## Calculated defect formation energy, density of states near the Fermi level and outward shift of the neighbours of point defects in crystals that contain indium

The table below lists the defect formation energy, density of states near the Fermi level and outward shift of the neighbours I have calculated so far for 8 point defects in crystals that contain indium, using PBEsol in VASP.

```json
[
  {"crystal": "Al3InAsN3", "crystal structure": "P3m1", "defect": "As-on-N antisite (next to 1 Al), +3% biaxial strain in the (0001) plane, cell of 32 atoms", "defect formation energy (eV)": 2.40, "DOS within 0.4 eV of the Fermi level (states/eV per atom)": 0.11, "mean outward shift of neighbours (Å)": 0.8},
  {"crystal": "ScAlInAs3", "crystal structure": "P3m1", "defect": "Al-on-As antisite (next to 3 In and 3 Sc), cell of 24 atoms", "defect formation energy (eV)": 2.01, "DOS within 0.4 eV of the Fermi level (states/eV per atom)": 0.35, "mean outward shift of neighbours (Å)": 0.1},
  {"crystal": "YIn3N4", "crystal structure": "Pm-3m", "defect": "In vacancy, cell of 31 atoms", "defect formation energy (eV)": 3.79, "DOS within 0.4 eV of the Fermi level (states/eV per atom)": 0.56, "mean outward shift of neighbours (Å)": 0.2},
  {"crystal": "Mg5In", "crystal structure": "P-62m", "defect": "In-on-Mg antisite (next to 2 In and 10 Mg), cell of 36 atoms", "defect formation energy (eV)": 0.20, "DOS within 0.4 eV of the Fermi level (states/eV per atom)": 0.39, "mean outward shift of neighbours (Å)": 0.0},
  {"crystal": "InAg6Sn", "crystal structure": "P4/mmm", "defect": "In-on-Sn antisite, cell of 32 atoms", "defect formation energy (eV)": -0.18, "DOS within 0.4 eV of the Fermi level (states/eV per atom)": 0.31, "mean outward shift of neighbours (Å)": 0.0},
  {"crystal": "InPd2Sb", "crystal structure": "P4/mmm", "defect": "Pd-on-In antisite, cell of 32 atoms", "defect formation energy (eV)": 0.13, "DOS within 0.4 eV of the Fermi level (states/eV per atom)": 0.41, "mean outward shift of neighbours (Å)": 0.1},
  {"crystal": "InFeO3", "crystal structure": "P6_3/mmc", "defect": "Fe vacancy, cell of 29 atoms", "defect formation energy (eV)": 2.00, "DOS within 0.4 eV of the Fermi level (states/eV per atom)": 0.43, "mean outward shift of neighbours (Å)": 0.3},
  {"crystal": "In3Sb2As", "crystal structure": "P3m1", "defect": "In-on-As antisite, cell of 24 atoms", "defect formation energy (eV)": 1.46, "DOS within 0.4 eV of the Fermi level (states/eV per atom)": 0.24, "mean outward shift of neighbours (Å)": 0.1}
]
```

As far as I can see, the outward shift of the neighbours tends to follow the defect formation energy: where the defect formation energy is higher, the outward shift of the neighbours is usually larger too. The trend fails for the Al-on-As antisite in ScAlInAs3 and the Fe vacancy in InFeO3. The Al-on-As antisite in ScAlInAs3 leads in defect formation energy, 2.01 eV to 2.00 eV, and yet its outward shift of the neighbours of 0.1 Å is smaller than the 0.3 Å of the Fe vacancy in InFeO3.